The following data cover 7 crystals of space group R-3 that contain lead. For each crystal they give the band gap, lattice parameter c and formation energy, calculated with r2SCAN in VASP.

```json
[
  {"crystal": "CaPbC2O6", "band gap (eV)": 4.62, "c (Å)": 17.466, "formation energy (eV/atom)": -1.996},
  {"crystal": "SnPbB2O6", "band gap (eV)": 4.03, "c (Å)": 16.904, "formation energy (eV/atom)": -2.181},
  {"crystal": "La2TiPbO6", "band gap (eV)": 2.40, "c (Å)": 13.990, "formation energy (eV/atom)": -3.098},
  {"crystal": "TaPb2BiO6", "band gap (eV)": 2.25, "c (Å)": 14.005, "formation energy (eV/atom)": -1.927},
  {"crystal": "LaPb2BiO6", "band gap (eV)": 2.05, "c (Å)": 14.571, "formation energy (eV/atom)": -1.794},
  {"crystal": "CdPbO3", "band gap (eV)": 0.23, "c (Å)": 15.078, "formation energy (eV/atom)": -1.149},
  {"crystal": "Zr3Hf3AlPb", "band gap (eV)": 0.00, "c (Å)": 19.323, "formation energy (eV/atom)": -0.179}
]
```

The band gap ranges from 0.00 eV for Zr3Hf3AlPb to 4.62 eV for CaPbC2O6. The data show a tendency for the band gap and the formation energy to move in opposite directions. A crystal with a larger band gap mostly has a lower formation energy. One exception concerns CaPbC2O6 and La2TiPbO6. Of the two, CaPbC2O6 has the larger band gap, at 4.62 eV compared with 2.40 eV. Its formation energy of -1.996 eV/atom is nevertheless higher than the -3.098 eV/atom found for La2TiPbO6.

Whether every crystal listed here can be synthesised is not settled by such calculations. Some are known only from theory.